**Density of states near the Fermi level and mean nearest-neighbour distance of crystals of space group P4mm: calculated values**

We calculated the density of states near the Fermi level and mean nearest-neighbour distance of 7 crystals of space group P4mm with revPBE, using SIESTA 5.4.2, and collected the results in the table below.

```
crystal,DOS within 0.2 eV of the Fermi level (states/eV per atom),mean nearest-neighbour distance (Å)
Zr2ZnPt,0.625,2.836
Hf2ZnPt,0.588,2.816
Ti2ZnPt,0.624,2.721
TiZn2Ni2Au,0.765,2.587
ZrTi2NbN4,0.431,2.134
ZrTi2TaN4,0.419,2.132
ZrHfTi2N4,0.407,2.129
```

In general, a larger mean nearest-neighbour distance went together with a higher density of states near the Fermi level, although not in every case. One deviation concerned Hf2ZnPt and TiZn2Ni2Au. Although Hf2ZnPt had the larger mean nearest-neighbour distance, with 2.816 Å against 2.587 Å, its density of states near the Fermi level (0.588 states/eV per atom) was lower than that of TiZn2Ni2Au (0.765 states/eV per atom). In the series Ti2ZnPt 2.721 Å, Zr2ZnPt 2.836 Å, Hf2ZnPt 2.816 Å, where only one element changed down its group, the mean nearest-neighbour distance rose at some steps and fell at others. Among these crystals, the mean nearest-neighbour distance was largest for Zr2ZnPt, with 2.836 Å, and smallest for ZrHfTi2N4, with 2.129 Å.